**Surface energy and ionisation energy: values for films with (001) faces**

The table below gives the surface energy and ionisation energy of 10 films with (001) faces, all calculated with PBE in VASP.

```
crystal	crystal structure	film	surface energy (J/m²)	ionisation energy (eV)
HfO2(001)	rutile	4.8 Å	2.2	4.756
YTaO4(001)	P2_1/c	11.3 Å	1.0	6.113
ZnP2O6(001)	C2/c	9.5 Å	0.9	7.251
AgP2(001)	P2_1/c	18.1 Å	0.9	5.131
HfSiO4(001)	I4_1/a	10.5 Å	0.9	7.434
SrMoO4(001)	I4_1/a	12.2 Å	0.4	7.174
CdSb4(001)	P2_1/c	13.6 Å	0.3	4.659
PbSeO3(001)	P2_1/m	19.2 Å	0.1	5.750
KI(001)	rock salt	7.2 Å	0.1	5.794
CsClO4(001)	F-43m	16.2 Å	0.1	7.016
```

The surface energy and the ionisation energy show no clear relation in this table.